Crystals that contain potassium: density, volume per atom and band gap

Unnamed-code calculations with PBE give the density, volume per atom and band gap listed here for 17 crystals that contain potassium. The mean atomic mass is not a calculated result. It follows from the formula.

| crystal | density (g/cm³) | mean atomic mass (u) | volume per atom (Å³) | band gap (eV) |
|---|---|---|---|---|
| KTi2TaO6 (P4mm) | 4.8 | 41 | 14.3 | 0.0 |
| KTe2O6 (Fd-3m) | 4.5 | 43 | 16.1 | 0.0 |
| K2LaScNb4O12 (I4/mmm) | 5.2 | 41 | 13.1 | 0.0 |
| K2AgF4 (C2/m) | 3.5 | 37 | 17.9 | 0.0 |
| KYAl2Au2 (Cm) | 6.9 | 96 | 23.0 | 0.0 |
| K3AgH2N2 (R3m) | 2.7 | 32 | 19.3 | 0.0 |
| KTaAl2O6 (P4mm) | 5.2 | 37 | 11.8 | 0.3 |
| K2TaSbO6 (P4/mmm) | 6.1 | 48 | 13.0 | 0.4 |
| K2BaSi4 (Ima2) | 2.5 | 47 | 30.9 | 1.2 |
| K2SnBr6 (P4/mnc) | 3.5 | 75 | 35.5 | 1.6 |
| KMgP (P4/nmm) | 2.1 | 31 | 25.4 | 1.7 |
| KLa2TaO6 (P4mm) | 6.3 | 59 | 15.6 | 2.1 |
| K4MnPtF12 (R-3m) | 3.5 | 35 | 16.8 | 2.2 |
| KTaO3 (Amm2) | 6.8 | 54 | 13.1 | 2.3 |
| K4NbSbO6 (P3) | 3.6 | 39 | 18.1 | 2.8 |
| K2LuAgCl6 (Fm-3m) | 3.2 | 57 | 29.9 | 3.4 |
| KTlSnF6 (P3m1) | 5.0 | 53 | 17.6 | 4.7 |

A lower density is mostly found in crystals whose volume per atom is larger. An exception: KYAl2Au2 has a larger volume per atom than KTi2TaO6 (23.0 Å³ against 14.3 Å³), while its density is higher (6.9 g/cm³ against 4.8 g/cm³). KYAl2Au2 has the larger volume per atom, yet it is the denser of the two. Its atoms are heavier on average, 96 u against 41 u for KTi2TaO6, and this accounts for the difference. The volume per atom is largest for K2SnBr6, at 35.5 Å³, and smallest for KTaAl2O6, at 11.8 Å³.